Elastic constant C11, shear modulus and lattice parameter a of crystals of space group P31m

Listed below are 10 crystals of space group P31m with their elastic constant C11, shear modulus and lattice parameter a, all calculated with Stillinger-Weber using LAMMPS 22 Jul 2025.

| crystal | C11 (GPa) | shear modulus (GPa) | a (Å) |
|---|---|---|---|
| ZnHg5Te6 | 66 | 15.3 | 7.8380 |
| Hg6Te3SeS2 | 69 | 16.2 | 7.5598 |
| Hg6TeS5 | 95 | 22.1 | 7.2906 |
| Zn6Te5Se | 95 | 23.5 | 7.3794 |
| Cd6TeSe3S2 | 98 | 31.8 | 7.4096 |
| Zn6Te5S | 105 | 25.1 | 7.3318 |
| Cd6TeS5 | 108 | 36.5 | 7.2763 |
| Zn3Hg3TeSe2S3 | 110 | 27.6 | 7.1543 |
| Zn6TeS5 | 118 | 28.8 | 6.7947 |
| Zn6Te3SeS2 | 159 | 35.2 | 7.1265 |

Most crystals with a higher shear modulus also show a higher elastic constant C11. An exception appears when Cd6TeSe3S2 is compared with Zn3Hg3TeSe2S3. With a shear modulus of 31.8 GPa against 27.6 GPa, Cd6TeSe3S2 has the higher shear modulus, while its elastic constant C11 (98 GPa) is lower than that of Zn3Hg3TeSe2S3 (110 GPa). Another exception concerns Cd6TeS5 and Zn6TeS5. The shear modulus of Cd6TeS5 is higher (36.5 GPa against 28.8 GPa), but its elastic constant C11 is lower (108 GPa against 118 GPa for Zn6TeS5). The calculations say nothing about whether each crystal can actually be made. Several of them are hypothetical.